Computed surface energy and density of states near the Fermi level for a set of films that contain iridium

This step of the workflow collects the surface energy and density of states near the Fermi level of 13 films that contain iridium, each calculated with PBEsol using GPAW 26.7.0.

| crystal | crystal structure | film | surface energy (J/m²) | DOS within 0.2 eV of the Fermi level (states/eV per atom) |
|---|---|---|---|---|
| IrRe3(100) | I4/mmm | 3.9 Å | 3.87 | 1.40 |
| PtIr3(010) | Pmmn | 7.7 Å | 3.03 | 1.36 |
| Ir6Ru(100) | C2/m | 8.5 Å | 3.61 | 1.22 |
| PdIr5(10-10) | P-3m1 | 9.4 Å | 3.01 | 1.18 |
| LiIr(11-20) | WC type | 6.6 Å | 2.15 | 0.98 |
| ZrTaIr2Si2(100) | Pmn2_1 | 3.9 Å | 2.60 | 0.69 |
| Al2CuIr(110) | P4/mmm | 4.2 Å | 1.77 | 0.55 |
| NbIrSi(100) | Pnma | 9.6 Å | 3.36 | 0.50 |
| ScIrSi3(100) | I4mm | 6.1 Å | 1.33 | 0.50 |
| Li2GaIr(110) | F-43m | 4.2 Å | 1.06 | 0.40 |
| LiBeCuIr(110) | F-43m | 9.8 Å | 1.55 | 0.33 |
| IrWO4(001) | P2_1/c | 10.4 Å | 0.92 | 0.29 |
| IrCS4(010) | P2_1/c | 11.3 Å | 0.62 | 0.23 |

As a general tendency, the density of states near the Fermi level and the surface energy rise together: crystals whose density of states near the Fermi level is higher usually have a higher surface energy. This does not hold for LiIr(11-20) and NbIrSi(100). Although LiIr(11-20) has the higher density of states near the Fermi level of the two (0.98 states/eV per atom against 0.50 states/eV per atom), its surface energy is lower, at 2.15 J/m² against 3.36 J/m². Looking at the density of states near the Fermi level column, IrRe3(100) comes out on top with 1.40 states/eV per atom and IrCS4(010) at the bottom with 0.23 states/eV per atom.